The table below lists the outward shift of the neighbours, maximum shift of a host atom and defect formation energy of 13 germanium vacancies in crystals that contain germanium. All values were calculated with PET-OMat-S in UPET 0.3.1.

```
crystal,crystal structure,defect,mean outward shift of neighbours (Å),max. shift of a host atom (Å),defect formation energy (eV)
Si3Ge,P-4m2,"Ge vacancy, cell of 63 atoms",-0.4,0.47,3.426
SiGe7,P3m1,"Ge vacancy (site 3 of 7), cell of 71 atoms",-0.4,0.39,2.561
SiGe6,C2/m,"Ge vacancy (site 1 of 6), cell of 41 atoms",-0.4,0.39,2.663
SiGe13,R3m,"Ge vacancy (site 2 of 13), cell of 41 atoms",-0.3,0.40,2.368
TiPdGe,P-62m,"Ge vacancy (next to 6 Pd and 3 Ti), cell of 26 atoms",-0.2,0.38,1.246
SiGe,R3m,"Ge vacancy (site 1 of 4), cell of 31 atoms",-0.2,0.39,3.227
SiGeN2O,Cm,"Ge vacancy, cell of 29 atoms",0.0,0.37,9.807
ScFeGe,P-62m,"Ge vacancy (next to 3 Fe and 6 Sc), cell of 26 atoms",0.0,0.15,3.121
SrSc2HfGe2,I4mm,"Ge vacancy (9-fold site), cell of 29 atoms",0.0,0.46,2.964
GeO2,P4_2/mnm,"Ge vacancy, −2% biaxial strain in the (001) plane, cell of 23 atoms",0.1,0.08,10.994
Si2Ge3SnN8,R3m,"Ge vacancy, cell of 27 atoms",0.2,0.22,6.748
GeSnO4,Cmmm,"Ge vacancy, cell of 23 atoms",0.2,0.26,10.965
Zn2GeO4,I-42d,"Ge vacancy, cell of 27 atoms",0.2,0.30,10.692
```

I found that a larger maximum shift of a host atom usually went together with a smaller outward shift of the neighbours. An exception to this was the Ge vacancy in SrSc2HfGe2: its maximum shift of a host atom (0.46 Å) was larger than that of the Ge vacancy in SiGe7 (0.39 Å), but its outward shift of the neighbours (0.0 Å) was larger than that of the Ge vacancy in SiGe7 (-0.4 Å). The Ge vacancy in Si3Ge had the largest maximum shift of a host atom of all the crystals, 0.47 Å, whereas the maximum shift of a host atom of the Ge vacancy in GeO2 was the smallest, 0.08 Å. The defect energies were for neutral defects, with atoms exchanged with the pure elements.